Calculated density of states near the Fermi level and maximum atomic spin moment are given here for 8 films with (010) faces. The method is r2SCAN, and the program is the unnamed code. Before these calculations, all structures were relaxed with PBEsol.

\begin{tabular}{lrrrr}
\hline
crystal & crystal structure & film & DOS within 0.2 eV of the Fermi level (states/eV per atom) & max. spin moment of an atom (μB) \\
\hline
Mn2Fe3Co5Ni5(010) & – & 9 Å, Mn at the surface & 0.9 & 3.7 \\
Al6CoNiRu4(010) & Cmmm & 12.4 Å & 0.5 & 0.9 \\
CrW2MoN4(010) & Cm & 4.2 Å & 0.3 & 1.4 \\
Mn2Fe2Co(010) & Cm & 4.8 Å & 0.8 & 3.6 \\
ZrVSe4(010) & Pc & 19.0 Å & 0.3 & 1.7 \\
Y2Mn2AlSb(010) & Amm2 & 7.9 Å & 0.7 & 3.7 \\
MnFeCo(010) & – & 8 Å, Mn at the surface & 0.7 & 3.5 \\
FeNi3B4(010) & Amm2 & 7.1 Å & 0.3 & 2.1 \\
\hline
\end{tabular}

Crystals with a higher density of states near the Fermi level mostly have a larger maximum atomic spin moment as well. The rule has exceptions. The tendency fails for Al6CoNiRu4(010) and ZrVSe4(010). The density of states near the Fermi level is 0.5 states/eV per atom for Al6CoNiRu4(010) and 0.3 states/eV per atom for ZrVSe4(010). The maximum atomic spin moment is 0.9 μB for Al6CoNiRu4(010) and 1.7 μB for ZrVSe4(010), so that of Al6CoNiRu4(010) is smaller. Split the table by whether the crystals contain manganese. The 4 that do have a mean density of states near the Fermi level of 0.8 states/eV per atom. The others have a mean of 0.3 states/eV per atom.